Using the unnamed code and PBE, I worked out the maximum shift of a host atom, defect formation energy, density of states near the Fermi level and outward shift of the neighbours of 15 point defects in crystals that contain germanium. The results are gathered in the table.

```
crystal,crystal structure,defect,max. shift of a host atom (Å),defect formation energy (eV),DOS within 0.4 eV of the Fermi level (states/eV per atom),mean outward shift of neighbours (Å)
Si3Ge3Sn2C2,P1,"Si vacancy (site 3 of 3), cell of 29 atoms",1.91,-0.55,0.13,0.2
Ge3Pb,P-4m2,"Pb vacancy, cell of 31 atoms",0.67,1.76,0.31,-0.5
Si4Ge3Sn,P3m1,"Sn vacancy, cell of 31 atoms",0.61,1.33,0.22,-0.5
Si2GeSnC2,P3m1,"Si vacancy (next to 4 Ge), cell of 35 atoms",0.42,-1.04,0.12,-0.4
Si5GeC4,Imm2,"Si vacancy (next to 2 C), cell of 29 atoms",0.41,0.83,0.15,0.2
Ge7Sn,Amm2,"Ge vacancy (site 5 of 5), cell of 31 atoms",0.32,2.43,0.21,-0.1
LaPd2Ge2,I4/mmm,"La-on-Pd antisite, cell of 25 atoms",0.31,1.52,0.48,0.3
V2Mo8Si3Ge3,C2,"Mo vacancy (13-fold site), cell of 31 atoms",0.26,1.58,0.68,0.0
W2Si3Ge,Amm2,"Si vacancy (next to 3 Ge, 2 Si and 5 W), cell of 35 atoms",0.20,1.87,0.30,0.0
ZrTiSi2Ge2,F222,"Ge-on-Ti antisite, cell of 36 atoms",0.18,3.63,0.41,0.1
Si4GeSn3,Cm,"Sn-on-Ge antisite, cell of 32 atoms",0.14,0.10,0.07,0.1
NiPd2IrGe2,P2_1/m,"Ir-on-Pd antisite (7-fold site), cell of 24 atoms",0.09,1.16,0.47,-0.1
VWSi2Ge2,Amm2,"Si-on-W antisite, cell of 36 atoms",0.06,3.44,0.35,0.0
Si5Ge2SnC4,P3m1,"Si-on-Ge antisite (3-fold site), cell of 48 atoms",0.05,-0.31,0.15,0.0
WMoSi2Ge2,Cm,"W-on-Mo antisite, cell of 36 atoms",0.01,0.55,0.20,0.0
```

If I sort the table by defect formation energy, the Ge-on-Ti antisite in ZrTiSi2Ge2 comes out on top at 3.63 eV and the Si vacancy in Si2GeSnC2 at the bottom at -1.04 eV. Crystals with a higher density of states near the Fermi level mostly turn out to have a higher defect formation energy as well. The tendency does not hold for the Ir-on-Pd antisite in NiPd2IrGe2 compared with the Ge vacancy in Ge7Sn. Although the density of states near the Fermi level of the Ir-on-Pd antisite in NiPd2IrGe2 is higher (0.47 states/eV per atom against 0.21 states/eV per atom), its defect formation energy, 1.16 eV, is lower than the 2.43 eV of the Ge vacancy in Ge7Sn. If I separate the 4 crystals that contain carbon from the others, their mean defect formation energy comes to -0.27 eV, compared with 1.76 eV.

Each defect is neutral, and its energy is given for atoms exchanged with the pure elements.